The table lists substitution energy, distance to the site's neighbours and change in volume per atom for 11 yttrium-doped crystals that contain oxygen. All values were calculated with PET-OMat-S in UPET.

```
crystal    crystal structure                     defect  substitution energy (eV)  mean distance to neighbours (Å)  change in volume (%)
CuScO2              P6_3/mmc  Y-doped, cell of 32 atoms                      0.17                           2.2415                 2.362
ScAlO3                  Pnma  Y-doped, cell of 40 atoms                     −0.09                           2.3656                 1.315
Ba2ZnTeO6              Fm-3m  Y-doped, cell of 30 atoms                     −0.86                           2.7932                −0.946
Sc2O3                   C2/m  Y-doped, cell of 45 atoms                     −0.07                           2.2707                 1.354
ZrTiO4                  P2/c  Y-doped, cell of 24 atoms                      1.56                           2.3621                 2.507
La2Ti2O7              Cmc2_1  Y-doped, cell of 44 atoms                     −0.13                           2.7120                −1.273
SrHfO3                I4/mcm  Y-doped, cell of 30 atoms                      0.74                           2.6144                −1.272
BaTiO3                  Amm2  Y-doped, cell of 40 atoms                     −0.63                           2.8034                −2.085
ZrNbO4                 P-4m2  Y-doped, cell of 24 atoms                     −1.20                           2.2549                 1.621
ZrHfO4                  P2_1  Y-doped, cell of 24 atoms                      2.16                           2.2837                 1.628
CaSO4                   Cmcm  Y-doped, cell of 48 atoms                     −0.38                           2.4126                −0.720
```

The largest distance to the site's neighbours is that of Y-doped BaTiO3, at 2.8034 Å. The smallest distance to the site's neighbours is that of Y-doped CuScO2, at 2.2415 Å. Distance to the site's neighbours and change in volume per atom tend to move in opposite directions. Where the distance to the site's neighbours is larger, the change in volume per atom is mostly smaller. An example that breaks the trend is Y-doped ZrTiO4, whose distance to the site's neighbours of 2.3621 Å is larger than the 2.2549 Å of Y-doped ZrNbO4, but whose change in volume per atom of 2.507 % is larger than the 1.621 % of Y-doped ZrNbO4. The 3 crystals that contain scandium have a mean distance to the site's neighbours of 2.2926 Å. The others have a mean distance to the site's neighbours of 2.5295 Å.

Neutral defects only. Atoms added or removed come from or go to the pure elements.